### Young's modulus, Poisson's ratio and elastic constant C11 of crystals of space group P4/mmm that contain arsenic

Calculated values of the Young's modulus, Poisson's ratio and elastic constant C11 are reported for 9 crystals of space group P4/mmm that contain arsenic. UPET was used throughout, with PET-OMAD-S as the method. Unlike the other columns, the mean atomic mass is determined by the composition alone and was not calculated. The synthesizability of these crystals cannot be inferred from calculations of this kind, and a number of them exist only on paper.

\begin{tabular}{lrrrr}
\hline
crystal & Young's modulus (GPa) & Poisson's ratio & C11 (GPa) & mean atomic mass (u) \\
\hline
GaPt6As & 142.05 & 0.391 & 269 & 164 \\
CaMg2AsN & 150.05 & 0.195 & 161 & 36 \\
Sc5GaAs6 & 108.82 & 0.283 & 150 & 62 \\
LiAs & 56.41 & 0.341 & 134 & 41 \\
Zn2AsH & 79.81 & 0.341 & 123 & 52 \\
LuAl2InAs4 & 72.58 & 0.341 & 118 & 80 \\
Mg2AsH & 86.93 & 0.247 & 107 & 31 \\
Ca6AsPCl6 & 70.24 & 0.230 & 102 & 40 \\
RbZn4As3 & 45.66 & 0.291 & 86 & 71 \\
\hline
\end{tabular}

A tendency for the mean atomic mass to be higher in crystals whose Poisson's ratio is higher can be seen in the table. Contrary to this tendency, LiAs has a higher Poisson's ratio than Sc5GaAs6 (0.341 against 0.283), while its mean atomic mass is lower (41 u against 62 u).